**Films with (100) faces and their calculated band gap and ionisation energy**

This brief covers 8 films with (100) faces. Their band gap and ionisation energy, as listed in the table, were calculated with r2SCAN in VASP.

| crystal | crystal structure | film | band gap (eV) | ionisation energy (eV) |
|---|---|---|---|---|
| Sc3Al2N5(100) | C2/m | 8.8 Å | 1.208 | 4.059 |
| Al2InSb3(100) | Imm2 | 6.7 Å | 0.382 | 5.045 |
| CdBiS2Br(100) | C2/m | 19.9 Å | 1.096 | 5.241 |
| GaAlAs2(100) | Pmn2_1 | 12.2 Å | 1.297 | 5.403 |
| NbVO4(100) | P-42_1m | 9.4 Å | 0.545 | 5.647 |
| ZnO(100) | P4_2/mnm | 8.3 Å | 1.538 | 5.679 |
| GaAlN2(100) | P-4m2 | 14.1 Å | 2.543 | 5.831 |
| SiO2(100) | P4_12_12 | 7.6 Å | 6.487 | 8.276 |

The band gap ranges from 0.382 eV for Al2InSb3(100) to 6.487 eV for SiO2(100). Band gap and ionisation energy broadly go together in this set, with a larger band gap usually matched by a higher ionisation energy. The tendency does not hold for Sc3Al2N5(100) and NbVO4(100). Although Sc3Al2N5(100) has a larger band gap (1.208 eV, against 0.545 eV for NbVO4(100)), its ionisation energy of 4.059 eV is lower than the 5.647 eV of NbVO4(100).